### Density of states near the Fermi level, surface energy and mean nearest-neighbour distance of films that contain nitrogen

Calculations with PBEsol in VASP gave the density of states near the Fermi level, surface energy and mean nearest-neighbour distance of the 12 films that contain nitrogen listed here.

```
crystal         crystal structure    film  DOS within 0.2 eV of the Fermi level (states/eV per atom)  surface energy (J/m²)  mean nearest-neighbour distance (Å)
HfN(001)                rock salt   9.0 Å                                                       0.44                  1.808                                2.172
WN(11-20)                 WC type   4.3 Å                                                       0.65                  2.258                                2.096
TaMoN(100)                 P4/nmm   4.6 Å                                                       0.71                  3.419                                2.042
Ti2Mo2CN3(100)               Imm2   4.3 Å                                                       0.65                  2.978                                2.044
TaN(10-10)              NiAs type  12.5 Å                                                       0.29                  2.422                                2.178
HfWN2(11-20)                P-6m2   7.3 Å                                                       0.55                  2.678                                2.107
Ta3CN2(010)                  Amm2   9.0 Å                                                       0.50                  3.811                                2.037
WMoN2(11-20)                P-6m2   8.5 Å                                                       0.52                  2.148                                2.105
Ti5NbN6(100)                 C2/m  19.1 Å                                                       0.43                  1.534                                2.079
CaGaN(100)                 P4/nmm   7.1 Å                                                       0.32                  1.207                                1.991
Zr3CN(0001)                   R-3  21.1 Å                                                       0.69                  2.968                                2.227
Ti4CN3(110)                P4/mmm  10.6 Å                                                       0.44                  1.587                                2.062
```

The crystals with the higher surface energy generally also had the higher density of states near the Fermi level. The tendency did not hold for TaN(10-10) and Ti4CN3(110). With a higher surface energy (2.422 J/m² against 1.587 J/m²), TaN(10-10) nevertheless had the lower density of states near the Fermi level of the two (0.29 states/eV per atom against 0.44 states/eV per atom). Taken separately, the 3 crystals that contain molybdenum averaged 0.63 states/eV per atom in density of states near the Fermi level, while the others averaged 0.48 states/eV per atom. Of the crystals listed, TaMoN(100) had the highest density of states near the Fermi level, 0.71 states/eV per atom, and TaN(10-10) had the lowest density of states near the Fermi level, 0.29 states/eV per atom.